For 15 silver-doped crystals, the change in volume per atom, distance to the site's neighbours and substitution energy were computed with MACE-MPA-0+D3(BJ) using MACE 0.3.16, and the results are collected in the following table.

| crystal | crystal structure | defect | change in volume (%) | mean distance to neighbours (Å) | substitution energy (eV) |
|---|---|---|---|---|---|
| SnS2 | P6_3mc | Ag-doped, cell of 24 atoms | -1.9 | 2.5310 | 3.113 |
| ZnHg2Te3 | C2 | Ag-doped, cell of 24 atoms | -1.5 | 2.7334 | 0.364 |
| ZnHgS2 | P3m1 | Ag-doped, cell of 32 atoms | -0.8 | 2.4610 | 0.511 |
| Be3CdO4 | Pm | Ag-doped, cell of 32 atoms | 0.0 | 2.2639 | 1.853 |
| CdHgBr4 | P-4m2 | Ag-doped, +2% biaxial strain in the (001) plane, cell of 24 atoms | 0.2 | 2.6674 | 2.082 |
| Cd3Cu2Sn3O8 | C2 | Ag-doped, cell of 32 atoms | 0.3 | 2.6556 | 0.982 |
| Cd2SeSO8 | Pm | Ag-doped, cell of 24 atoms | 0.7 | 2.3425 | 3.074 |
| Zn5Te4Se | R3m | Ag-doped, cell of 40 atoms | 0.8 | 2.7186 | 1.116 |
| ZnGeN2 | R3m | Ag-doped, cell of 28 atoms | 1.1 | 2.1705 | 2.901 |
| BaTiO3 | Amm2 | Ag-doped, cell of 40 atoms | 1.1 | 2.1540 | 10.687 |
| ZnTe | zinc blende | Ag-doped, cell of 32 atoms | 1.3 | 2.7430 | 0.988 |
| GaSe | P-6m2 | Ag-doped, cell of 32 atoms | 1.6 | 2.5463 | 2.026 |
| MgZn7O8 | Amm2 | Ag-doped, cell of 32 atoms | 1.7 | 2.2386 | 3.357 |
| MgZnO2 | P-4m2 | Ag-doped, cell of 32 atoms | 2.1 | 2.2466 | 5.835 |
| Mg4GeSnO8 | P3m1 | Ag-doped, cell of 28 atoms | 3.1 | 2.3275 | 5.988 |

The substitution energies range from 0.364 eV for Ag-doped ZnHg2Te3 to 10.687 eV for Ag-doped BaTiO3. The distances to the site's neighbours roughly run against the substitution energies, with the smaller distances to the site's neighbours found mostly among the crystals of higher substitution energy.

A counterexample is Ag-doped SnS2, whose substitution energy (3.113 eV) is higher than that of Ag-doped Be3CdO4 (1.853 eV) but whose distance to the site's neighbours (2.5310 Å) is larger than the value for Ag-doped Be3CdO4 (2.2639 Å). For Ag-doped CdHgBr4 and Ag-doped ZnHgS2, the tendency is not followed either. Ag-doped CdHgBr4 is found to have the higher substitution energy of the two (2.082 eV and 0.511 eV, respectively), whereas the distance to the site's neighbours calculated for Ag-doped CdHgBr4 (2.6674 Å) is larger than that calculated for Ag-doped ZnHgS2 (2.4610 Å). A mean substitution energy of 4.539 eV is obtained for the 7 crystals that contain oxygen, compared with 1.638 eV for the others. Only neutral defects are treated, and atoms added or removed are exchanged with the pure elements.